Computed values for crystals of space group I4/mmm: Fermi velocities

Calculated with WC in FLEUR MaX-R8.1, the Fermi velocities of 11 crystals of space group I4/mmm are set out below. Before these calculations, the crystal structures were relaxed with r2SCAN. Mean atomic masses are taken from the formulae and do not come from the calculations.

```
crystal  mean atomic mass (u)  mean Fermi velocity (×10⁵ m/s)
AlAu2                   140.3                            11.7
In2Pd                   112.0                            11.2
AgTe2Se                 110.5                             7.6
Nb2W                    123.2                             5.2
TaNi3                    89.3                             4.4
PtRh3                   126.0                             4.0
NbNi3                    67.2                             4.0
Zr2Cu                    82.0                             3.9
AlNi2                    48.1                             3.9
AlMo2                    73.0                             3.3
VNi3                     56.8                             2.7
```

Where the mean atomic mass is higher, the Fermi velocity is generally higher too. The tendency does not hold for PtRh3 and AgTe2Se. Here the crystal with the higher mean atomic mass, PtRh3 (126.0 u against 110.5 u), has the lower Fermi velocity (4.0 ×10⁵ m/s against 7.6 ×10⁵ m/s).

The comparison of Zr2Cu with NbNi3 gives a further exception. The mean atomic mass is 82.0 u for Zr2Cu and 67.2 u for NbNi3, so Zr2Cu has the higher mean atomic mass, yet its Fermi velocity of 3.9 ×10⁵ m/s is lower than the value of 4.0 ×10⁵ m/s for NbNi3. Replacing one element by the next in its group raises the Fermi velocity each time: VNi3 2.7 ×10⁵ m/s, NbNi3 4.0 ×10⁵ m/s, TaNi3 4.4 ×10⁵ m/s.